# Mean nearest-neighbour distance and Fermi velocity for a set of crystals of space group F-43m

This table holds the mean nearest-neighbour distance and Fermi velocity of 10 crystals of space group F-43m. All values were computed in VASP at the r2SCAN level.

| crystal | mean nearest-neighbour distance (Å) | mean Fermi velocity (×10⁵ m/s) |
|---|---|---|
| MgAgAuSn | 2.924 | 9.1 |
| Mg2AgGe | 2.909 | 8.7 |
| InAgAuPd | 2.833 | 12.1 |
| InNiAgAu | 2.772 | 8.8 |
| Cu2AuSn | 2.749 | 12.0 |
| InNiCuAg | 2.688 | 8.6 |
| InNi2Au | 2.673 | 5.6 |
| AlNiAgRu | 2.614 | 3.0 |
| TiInFeCo | 2.603 | 1.8 |
| AlNiCuAg | 2.576 | 8.5 |

As a tendency, the crystals with the higher Fermi velocities are also those with the larger mean nearest-neighbour distances, with some exceptions. Cu2AuSn and Mg2AgGe go the other way. Although the Fermi velocity of Cu2AuSn is higher (12.0 ×10⁵ m/s versus 8.7 ×10⁵ m/s), its mean nearest-neighbour distance of 2.749 Å is smaller than the 2.909 Å found for Mg2AgGe. InAgAuPd and MgAgAuSn likewise do not follow the pattern. InAgAuPd has a higher Fermi velocity than MgAgAuSn (12.1 ×10⁵ m/s and 9.1 ×10⁵ m/s), while its mean nearest-neighbour distance is smaller, at 2.833 Å for InAgAuPd and 2.924 Å for MgAgAuSn. The mean nearest-neighbour distance ranges from 2.576 Å for AlNiCuAg up to 2.924 Å for MgAgAuSn.